## Calculated shear modulus and effective electron mass of crystals of space group Pm-3m

Calculated values of shear modulus and effective electron mass are reported here for 12 crystals of space group Pm-3m. They were obtained with Quantum ESPRESSO at the PBE level. The mean atomic mass is fixed by the chemical formula and is therefore not a result of the calculations.

\begin{tabular}{lrrr}
\hline
crystal & mean atomic mass (u) & shear modulus (GPa) & electron mass (mₑ) \\
\hline
CdPb3F8 & 74 & 21.5 & 1.630 \\
Na3LiH4 & 10 & 21.9 & 0.638 \\
CsLi3F4 & 29 & 15.9 & 0.635 \\
Li8SeO3 & 15 & 29.1 & 0.562 \\
CsNa3F4 & 35 & 15.9 & 0.542 \\
Li4HCl3 & 17 & 22.0 & 0.538 \\
K3TlCl4 & 58 & 8.6 & 0.523 \\
CsK3F4 & 41 & 13.6 & 0.520 \\
Li4BrCl3 & 27 & 19.0 & 0.435 \\
Rb4Br3Cl & 77 & 6.6 & 0.400 \\
Na4Br3F & 44 & 12.7 & 0.372 \\
Rb8SeS3 & 72 & 7.3 & 0.336 \\
\hline
\end{tabular}

Across the table, the shear modulus is highest for Li8SeO3 (29.1 GPa) and lowest for Rb4Br3Cl (6.6 GPa). The mean atomic mass and the shear modulus are inversely correlated in this set: a higher mean atomic mass is mostly accompanied by a lower shear modulus. CdPb3F8 and CsK3F4 provide a counterexample. The mean atomic mass of CdPb3F8 is higher (74 u against 41 u), but the shear modulus of CdPb3F8 is higher (21.5 GPa against 13.6 GPa). A mean shear modulus of 21.6 GPa is found for the 5 crystals that contain lithium, and a mean of 12.3 GPa for all others.